## Calculated entropy at 298 K, transverse speed of sound, lattice parameter c and elastic constant C12 of crystals of the WC type

In this round I calculated entropy at 298 K, transverse speed of sound, lattice parameter c and elastic constant C12 for 17 crystals of the WC type using UPET with PET-OMAD-S, and I list the values here.

```
crystal,entropy at 298 K (J/(K·mol of atoms)),transverse speed of sound (km/s),c (Å),C12 (GPa)
YTe,39.8,2.561,3.976,29.6
MgPt,36.7,1.522,4.161,102.3
CuIr,35.7,2.429,4.252,207.7
HfSe,33.2,2.830,3.603,77.5
MoSb,31.8,2.791,3.625,88.3
IrRu,30.3,3.304,4.312,187.5
NbAs,28.4,3.268,3.492,88.5
LiMg,28.1,3.116,4.993,26.2
VSe,26.1,3.587,3.230,88.5
WSi,25.9,2.816,3.550,144.4
TaP,25.1,3.146,3.335,118.5
WP,24.0,3.153,3.195,138.6
NbP,22.5,3.908,3.353,107.5
TaC,21.8,3.015,2.860,149.7
TiS,19.8,4.864,3.184,66.1
NbC,18.2,3.811,2.864,150.0
NbN,15.5,4.740,2.859,173.7
```

YTe comes out with the highest entropy at 298 K in the table, 39.8 J/(K·mol of atoms), while the lowest entropy at 298 K, 15.5 J/(K·mol of atoms), belongs to NbN. As far as I can see, the entropy at 298 K tends to follow the lattice parameter c: where the lattice parameter c is larger, the entropy at 298 K is usually higher too. The trend fails for LiMg and YTe. LiMg leads in lattice parameter c, 4.993 Å to 3.976 Å, and yet its entropy at 298 K of 28.1 J/(K·mol of atoms) is lower than the 39.8 J/(K·mol of atoms) of YTe. The same kind of exception appears for IrRu and MgPt. With 4.312 Å, the lattice parameter c of IrRu is larger than the 4.161 Å of MgPt, yet the entropy at 298 K of IrRu, 30.3 J/(K·mol of atoms), is lower than that of MgPt, 36.7 J/(K·mol of atoms). For the series NbN 15.5 J/(K·mol of atoms), NbP 22.5 J/(K·mol of atoms), NbAs 28.4 J/(K·mol of atoms), in which a single element moves down its group, each step gives a larger value of entropy at 298 K.